Density, minimum direct gap and mean nearest-neighbour distance of crystals of space group R-3m

Calculated density, minimum direct gap and mean nearest-neighbour distance of 7 crystals of space group R-3m (PBEsol, VASP). The mean atomic mass requires no calculation, only the formula.

```
crystal    mean atomic mass (u)  density (g/cm³)  minimum direct gap (eV)  mean nearest-neighbour distance (Å)
NaP3                       29.0            1.581                      0.8                               2.2346
Ca2HN                      23.8            2.531                      1.9                               2.4458
Li6SbAs                    29.8            3.169                      1.5                               2.6639
NaInCl4                    46.6            3.269                      2.4                               2.6472
ScOF                       26.7            4.117                      4.5                               2.1541
Pb5Te3Se2                 157.7            8.363                      0.5                               3.1359
ZrRuN2                     55.1            8.834                      0.7                               2.1740
```

At 4.5 eV, the minimum direct gap of ScOF is the largest minimum direct gap in the table. At 0.5 eV, that of Pb5Te3Se2 is the smallest minimum direct gap. As the mean atomic mass rises, the minimum direct gap mostly falls. The trend does not hold for NaInCl4 and NaP3. NaInCl4 has the higher mean atomic mass, 46.6 u against 29.0 u, but its minimum direct gap is larger, 2.4 eV against 0.8 eV.